For 9 crystals of two elements, the effective hole mass, effective electron mass and band gap were computed with r2SCAN in GPAW, and the results appear in the table. Before these calculations, the crystal structures had been relaxed with r2SCAN+rVV10.

| crystal | hole mass (mₑ) | electron mass (mₑ) | band gap (eV) |
|---|---|---|---|
| MoTe2 (P6_3/mmc) | 1.36 | 0.5 | 0.9 |
| CsF (rock salt) | 1.83 | 0.6 | 6.2 |
| GeSe (Pnma) | 1.16 | 0.3 | 1.0 |
| MoCl6 (Im-3m) | 3.23 | 2.4 | 1.5 |
| GeO (Cmce) | 0.97 | 0.4 | 2.1 |
| SnO (Cmce) | 0.74 | 0.3 | 1.6 |
| MgO (rock salt) | 0.90 | 0.4 | 5.9 |
| MoBr6 (Im-3m) | 2.44 | 1.7 | 0.8 |
| TlF (rock salt) | 0.47 | 0.3 | 2.2 |

- No crystal in the table exceeded the effective hole mass of MoCl6, which came to 3.23 mₑ, and none fell below the 0.47 mₑ of TlF.
- The effective electron mass and the effective hole mass tended to go up together in this table.
- Not every pair followed this tendency. MgO had the larger effective electron mass (0.4 mₑ against 0.3 mₑ for GeSe), yet its effective hole mass was smaller: 0.90 mₑ against 1.16 mₑ.
- For the 3 crystals that contain molybdenum, the average effective hole mass was 2.34 mₑ. The remaining crystals averaged 1.01 mₑ.